Minimum direct gap and mean nearest-neighbour distance for a set of sheets that contain selenium

I ran HSE06+D3 calculations in VASP 6.6.1 for 15 sheets that contain selenium. The table gives the resulting minimum direct gap and mean nearest-neighbour distance for each of them.

\begin{tabular}{lrrr}
\hline
crystal & form & minimum direct gap (eV) & mean nearest-neighbour distance (Å) \\
\hline
MgPSe3 & 3 layers & 3.06 & 2.2933 \\
AlIn2Se3 & single layer & 2.91 & 2.4924 \\
AsSe2 & single layer & 2.83 & 2.3621 \\
Ga2Se5 & single layer & 2.55 & 2.4181 \\
Al2Se5 & 4 layers & 2.41 & 2.4040 \\
SbSe2 & single layer & 2.31 & 2.4889 \\
HfSe2 & 2 layers & 2.25 & 2.6617 \\
Mg2Al2Se5 & 2 layers & 2.25 & 2.4508 \\
BiSe2 & single layer & 2.10 & 2.5639 \\
Mo4Se7S & single layer & 2.07 & 2.4650 \\
Mo2SeS3 & 2 layers & 1.87 & 2.4012 \\
In2TeSe & 2 layers & 1.62 & 2.7386 \\
ZrSn3Se8 & single layer & 1.41 & 2.6882 \\
Hf2TiSe4S2 & single layer & 1.00 & 2.5471 \\
Sb2Te2Se & 2 layers & 0.76 & 2.9030 \\
\hline
\end{tabular}

Crystals with a larger mean nearest-neighbour distance mostly have a smaller minimum direct gap. Not every pair fits. The minimum direct gap of AlIn2Se3 is larger than that of Mo2SeS3 (2.91 eV against 1.87 eV), although the mean nearest-neighbour distance of AlIn2Se3 is larger (2.4924 Å against 2.4012 Å). I find BiSe2 and Hf2TiSe4S2 nearly matched in mean nearest-neighbour distance (2.5639 Å, 2.5471 Å), while their minimum direct gap values (2.10 eV, 1.00 eV) are clearly different. The minimum direct gap ranges from 0.76 eV for Sb2Te2Se up to 3.06 eV for MgPSe3.